The table below contains 9 sheets that contain aluminium. For each of them it gives the band gap, electron affinity and ionisation energy, which were calculated with r2SCAN+D3(BJ) using VASP 6.6.1.

| crystal | form | band gap (eV) | electron affinity (eV) | ionisation energy (eV) |
|---|---|---|---|---|
| AlHO2 | single layer | 5.004 | 0.9 | 5.9 |
| AlClO | 3 layers | 6.847 | 1.4 | 8.2 |
| AlCl3 | 4 layers | 5.969 | 2.2 | 8.1 |
| MgAl2H8 | 3 layers | 5.283 | 2.8 | 8.1 |
| AlTe | 2 layers | 2.018 | 3.2 | 5.2 |
| Mg2Al2Se5 | 2 layers | 1.949 | 3.2 | 5.1 |
| AlSe | 5 layers | 1.605 | 3.5 | 5.1 |
| AlIn2Se3 | single layer | 2.435 | 3.8 | 6.2 |
| ScAlCl6 | single layer | 4.381 | 4.0 | 8.4 |

As a general tendency, the band gap is larger where the ionisation energy is higher. ScAlCl6 and AlCl3 go against this tendency. The ionisation energy of ScAlCl6 (8.4 eV) is higher than that of AlCl3 (8.1 eV), yet its band gap (4.381 eV) is smaller than the band gap of AlCl3 (5.969 eV).